**Crystals of three elements and their calculated Debye temperature, longitudinal speed of sound, electron mean free path at 300 K and elastic constant C12**

For 7 crystals of three elements, we calculated the Debye temperature, longitudinal speed of sound, electron mean free path at 300 K and elastic constant C12 with PBEsol, using the unnamed code. The results are collected in the table below.

```
crystal  structure  elastic Debye temperature (K)  longitudinal speed of sound (km/s)  electron mean free path at 300 K (nm)  C12 (GPa)
BaMgGa      P4/nmm                          201.1                                3.28                                   3.06      12.55
TaWN          P3m1                          361.7                                5.24                                   1.98     189.36
TaW2N3       P-6m2                          531.2                                6.37                                   2.23     189.62
Nb2SiC       P-6m2                          471.1                                6.82                                   4.27     220.70
ZrNiSi4       R-3m                          534.0                                7.17                                  10.36     106.14
HfNb5N6      P-6m2                          695.5                                7.95                                  10.95     207.62
ZrTiC2    I4_1/amd                          782.1                                8.90                                  16.46     112.06
```

The longitudinal speed of sound and the electron mean free path at 300 K broadly rise together: a higher longitudinal speed of sound usually goes with a longer electron mean free path at 300 K. Compared with BaMgGa, TaWN has a higher longitudinal speed of sound (5.24 km/s versus 3.28 km/s) but an electron mean free path at 300 K that is shorter (1.98 nm versus 3.06 nm), contrary to the general tendency.